The unnamed code was used to calculate the volume per atom and density of 9 crystals of two elements with r2SCAN+D3(BJ)-ATM+SOC, and the results were entered in the table. The mean atomic mass came from the formula alone and needed no calculation.

```
crystal,structure,volume per atom (Å³),mean atomic mass (u),density (g/cm³)
Au5Pd,R32,16.8,181.9,17.98
TaN,WC type,10.7,97.5,15.13
V2Pd,P4/nmm,13.7,69.4,8.43
NbAs,I4_1md,17.4,83.9,8.00
Bi2Te3,R-3m,35.0,160.2,7.61
PtS2,CdI2 type,19.0,86.4,7.54
MoSe2,P6_3/mmc,20.8,84.6,6.77
MoS2,P6_3/mmc,18.1,53.4,4.88
SnS2,CdI2 type,23.2,60.9,4.36
```

Bi2Te3 showed the largest volume per atom in the table (35.0 Å³), while the smallest volume per atom, 10.7 Å³, was found for TaN. A higher density mostly went together with a smaller volume per atom. An exception was Bi2Te3: its density of 7.61 g/cm³ was higher than the 4.88 g/cm³ of MoS2, yet its volume per atom, 35.0 Å³, was larger than that of MoS2, 18.1 Å³. The higher density of Bi2Te3 compared with MoS2 came from the heavier atoms of Bi2Te3, with a mean atomic mass of 160.2 u against 53.4 u. This outweighed its larger volume per atom. Although the density of Bi2Te3 (7.61 g/cm³) was close to that of PtS2 (7.54 g/cm³), the volume per atom differed markedly between them, 35.0 Å³ against 19.0 Å³.